Calculated lattice parameter b, Fermi velocity and lattice parameter c for crystals of space group Cmmm

Let's look at 6 crystals of space group Cmmm. We use VASP with TM to calculate their lattice parameter b, Fermi velocity and lattice parameter c, and the table sums them up.

```
crystal  b (Å)  mean Fermi velocity (×10⁵ m/s)  c (Å)
AgPd3    7.984                            3.34   2.75
ZnPd3    7.359                            3.83   2.80
Cu3Rh    7.143                            3.88   2.59
Cu3Ag    7.343                            9.83   2.64
NiCu3    6.999                            4.66   2.52
AuPd3    7.893                            2.72   2.78
```

The Fermi velocity runs from 2.72 ×10⁵ m/s for AuPd3 up to 9.83 ×10⁵ m/s for Cu3Ag. When the lattice parameter b goes up, the Fermi velocity mostly goes down. Not every pair follows it. AgPd3 has a lattice parameter b of 7.984 Å and AuPd3 one of 7.893 Å, but the Fermi velocity of AgPd3 is 3.34 ×10⁵ m/s, which is higher than the 2.72 ×10⁵ m/s of AuPd3. Averaging the Fermi velocity over the 3 crystals that contain palladium gives 3.30 ×10⁵ m/s. Over the remaining crystals it gives 6.12 ×10⁵ m/s.